The distance to the site's neighbours and change in volume per atom of point defects in crystals that contain cobalt, as calculated

All values in the table come from SevenNet-l3i5 calculations in SevenNet 0.13.0, and they cover the distance to the site's neighbours and change in volume per atom of 13 point defects in crystals that contain cobalt.

| crystal | crystal structure | defect | mean distance to neighbours (Å) | change in volume (%) |
|---|---|---|---|---|
| CoNiCu | P3m1 | 25% Li | 2.526 | -0.8 |
| AlCo2O4 | Imma | Cu-doped, cell of 28 atoms | 1.949 | -0.7 |
| MgCoGeO4 | Imma | Ga-doped, cell of 28 atoms | 2.022 | -0.5 |
| TiGa5Co | P4/mmm | W-doped, cell of 28 atoms | 2.860 | -0.5 |
| FeCo2O4 | Imma | 12.5% Mn | 2.024 | 0.3 |
| Mn3Fe3Co2 | P-4m2 | V-doped, cell of 32 atoms | 2.491 | 0.7 |
| Co3Ru | P6_3/mmc | Pd-doped, cell of 24 atoms | 2.599 | 1.0 |
| CoNiSi4 | Pmmn | Ga-doped, cell of 24 atoms | 2.580 | 1.0 |
| FeCo5 | Cm | 3.33% Ru | 2.482 | 1.1 |
| Co3NiSi8 | Cmmm | 12.5% Ge | 2.361 | 2.0 |
| CoSi | P2_13 | W-doped, cell of 32 atoms | 2.638 | 2.7 |
| Fe3Co2Ni3 | P-4m2 | 16.7% Zn | 2.520 | 3.0 |
| CoNiO2 | R-3m | Cl-doped, cell of 28 atoms | 2.401 | 4.3 |

In terms of distance to the site's neighbours, the range runs from 1.949 Å for Cu-doped AlCo2O4 up to 2.860 Å for W-doped TiGa5Co. No clear link shows up between the change in volume per atom and the distance to the site's neighbours in this set. A mean distance to the site's neighbours of 2.099 Å holds for the 4 crystals that contain oxygen, compared with 2.562 Å for the others.